Listed below are the refractive index, minimum optical phonon frequency, birefringence and mean nearest-neighbour distance of 7 crystals that contain oxygen, as calculated with PBE in VASP.

| crystal | long-wavelength refractive index | min. optical phonon at Γ (cm⁻¹) | birefringence, extraordinary less ordinary index | mean nearest-neighbour distance (Å) |
|---|---|---|---|---|
| HfSiO4 (I4_1md) | 2.079 | -192.00 | 0.0744 | 1.819 |
| BSbO4 (P6_422) | 1.873 | -144.25 | 0.0859 | 1.545 |
| SiO2 (P2_13) | 1.478 | -28.72 | 0.0000 | 1.620 |
| Ba2TiSnO6 (P4mm) | 2.253 | 87.90 | -0.0782 | 2.158 |
| MgTiO3 (P4mm) | 1.999 | 100.16 | -0.0705 | 1.887 |
| LiO (P6_3/mmc) | 1.778 | 127.50 | 0.3350 | 1.808 |
| ScGaIn2O6 (R3) | 2.196 | 131.05 | -0.0641 | 2.048 |

Crystals with a higher refractive index tend to have a larger mean nearest-neighbour distance as well. An exception to this tendency is provided by HfSiO4 and MgTiO3: HfSiO4 has the higher refractive index of the two (2.079 against 1.999), yet its mean nearest-neighbour distance (1.819 Å) is smaller than that of MgTiO3 (1.887 Å). In the table, negative phonon frequencies denote imaginary frequencies, which indicate that the structure is not stable in this form.